## Mean nearest-neighbour distance and transverse speed of sound of crystals of three elements

Below, 9 crystals of three elements are compared by their mean nearest-neighbour distance and transverse speed of sound. Every entry is a calculated result, obtained with PET-OMAD-S in UPET.

| crystal | mean nearest-neighbour distance (Å) | transverse speed of sound (km/s) |
|---|---|---|
| K2HF (P4/mmm) | 2.6997 | 2.61 |
| Ti3RuOs2 (P-3m1) | 2.6436 | 3.07 |
| Ca4SeO3 (Pm-3m) | 2.5753 | 4.08 |
| AlPtW6 (Pm-3) | 2.5276 | 2.71 |
| RbCuS2 (Cmcm) | 2.4663 | 1.35 |
| ZnBi2S4 (I-42d) | 2.4612 | 1.89 |
| Hf3AlC (Cmcm) | 2.3786 | 2.67 |
| Lu3TiH8 (Pm-3m) | 2.0034 | 2.77 |
| AlGa5N6 (Cm) | 1.9286 | 4.27 |

There is no discernible relation between the mean nearest-neighbour distance and the transverse speed of sound in these data. The mean nearest-neighbour distance ranges from 1.9286 Å for AlGa5N6 to 2.6997 Å for K2HF.